Outward shift of the neighbours, defect formation energy and maximum shift of a host atom for indium vacancies

Here we collect 7 indium vacancies. For each one the table gives the outward shift of the neighbours, defect formation energy and maximum shift of a host atom, calculated with PBEsol using VASP.

```
crystal    crystal structure                                               defect  mean outward shift of neighbours (Å)  defect formation energy (eV)  max. shift of a host atom (Å)
In3SbAs2                  Cm           In vacancy (site 1 of 6), cell of 23 atoms                                 −0.62                           2.1                            2.2
In8As7P                I-42m  In vacancy (next to 3 As and 1 P), cell of 31 atoms                                 −0.32                           3.4                            0.4
GaInP2                 P-4m2                         In vacancy, cell of 31 atoms                                 −0.29                           3.9                            0.4
GaIn5P6                 P3m1           In vacancy (site 3 of 5), cell of 35 atoms                                 −0.28                           4.1                            0.3
Al2GaInN4                 Pm                         In vacancy, cell of 31 atoms                                  0.04                           5.9                            0.2
Sc3InN4                 R-3m                         In vacancy, cell of 31 atoms                                  0.10                           4.9                            0.1
AlInCdO4                 R3m                         In vacancy, cell of 27 atoms                                  0.20                           8.5                            0.3
```

The outward shift of the neighbours ranges from −0.62 Å for the In vacancy in In3SbAs2 up to 0.20 Å for the In vacancy in AlInCdO4. On the whole, a larger outward shift of the neighbours goes with a higher defect formation energy in this table. Expect some exceptions. The tendency does not hold for the In vacancy in Sc3InN4 and the In vacancy in Al2GaInN4. The outward shift of the neighbours of the In vacancy in Sc3InN4 is 0.10 Å and that of the In vacancy in Al2GaInN4 is 0.04 Å, but the defect formation energy of the In vacancy in Sc3InN4 (4.9 eV) is lower than that of the In vacancy in Al2GaInN4 (5.9 eV).

All defects here are neutral. Their energies refer to atoms exchanged with the pure elements.